# Computed band gaps for crystals that contain hafnium

Using r2SCAN+rVV10 in VASP, we calculated the band gaps of 11 crystals that contain hafnium, and the results are listed below. The structures used here had been relaxed beforehand with a different method, PBEsol. Mean atomic mass needs no calculation of the crystal. It is fixed by the formula.

| crystal | structure | mean atomic mass (u) | band gap (eV) |
|---|---|---|---|
| HfTi3O8 | P2 | 37.5 | 3.160 |
| HfTi3O8 | Cm | 37.5 | 3.328 |
| HfSiGeSnO8 | Pm | 43.8 | 2.685 |
| Zr2HfGeO8 | Pmm2 | 46.8 | 1.611 |
| ZrHfO4 | Cmmm | 55.6 | 4.179 |
| ZrHf2SnO8 | C2/m | 57.9 | 2.973 |
| RbHf2PCl6 | P4/mmm | 68.6 | 0.000 |
| HfIr2WO8 | Pmmm | 72.9 | 0.000 |
| ZrHf2CN2 | Imm2 | 81.4 | 0.000 |
| MgZrHf2 | Pmm2 | 118.1 | 0.000 |
| HfCo | CsCl type | 118.7 | 0.000 |

Crystals with a higher mean atomic mass tend to have a smaller band gap, though there are exceptions. Exceptions exist. For ZrHfO4, the mean atomic mass is 55.6 u and the band gap 4.179 eV, for HfTi3O8 (P2) they are 37.5 u and 3.160 eV, so the mean atomic mass of ZrHfO4 is higher while its band gap is larger. A mean band gap of 2.562 eV applies to the 7 crystals that contain oxygen, against 0.000 eV for all other entries.